**Crystals of two elements and their calculated Poisson's ratio and density**

The following table covers 20 crystals of two elements. Their Poisson's ratio and density are not measured values but results of r2SCAN calculations that I carried out with VASP 6.6.1.

```
crystal,structure,Poisson's ratio,density (g/cm³)
HfH2,I4/mmm,0.42,11.7
PdS,P4_2/mmc,0.41,6.1
V2W,cubic Laves,0.32,11.2
ZrW2,cubic Laves,0.32,13.7
VIr,P4/mmm,0.31,14.7
YHg,CsCl type,0.31,9.4
HfSe2,Pca2_1,0.29,8.2
PbS,NiAs type,0.29,7.4
WMo,Cmme,0.29,14.7
MgF2,rutile,0.28,3.2
MgAl,P4/mmm,0.24,2.3
GeSn,zinc blende,0.23,5.5
SiSn,I2_12_12_1,0.23,4.5
BaSi2,P4_132,0.22,4.2
Ge3Sn,P-4m2,0.22,5.4
TaSe4,P4/mcc,0.22,7.2
SiO2,rutile,0.21,4.3
RbH,rock salt,0.21,2.6
ScH2,fluorite,0.20,2.9
CrSi2,I4/mmm,0.16,5.2
```

The table shows a general trend of higher Poisson's ratios in crystals with higher densities. The tendency does not hold for CrSi2 and MgAl. The density is 5.2 g/cm³ for CrSi2 and 2.3 g/cm³ for MgAl, so it is higher for CrSi2, whereas the Poisson's ratio of CrSi2 (0.16) is lower than that of MgAl (0.24). The 3 crystals that contain tungsten have a mean density of 13.2 g/cm³, and the others one of 6.2 g/cm³.